For 7 crystals that contain oxygen, maximum atomic spin moment and minimum direct gap were calculated with PBE in CP2K and are tabulated below. Structures were relaxed beforehand with r2SCAN.

```
crystal  structure  max. spin moment of an atom (μB)  minimum direct gap (eV)
Cr2O3         R-3c                              2.90                    1.814
BiFeO3         R3c                              3.90                    1.154
MnAl2O4     spinel                              4.75                    2.521
ZrMnO3         R-3                              4.79                    2.363
MnGeO3         R-3                              4.80                    1.371
MnSnO3         R-3                              4.82                    0.356
MnCO3         R-3c                              4.82                    2.609
```

Sorting by minimum direct gap reveals no consistent pattern in the maximum atomic spin moment.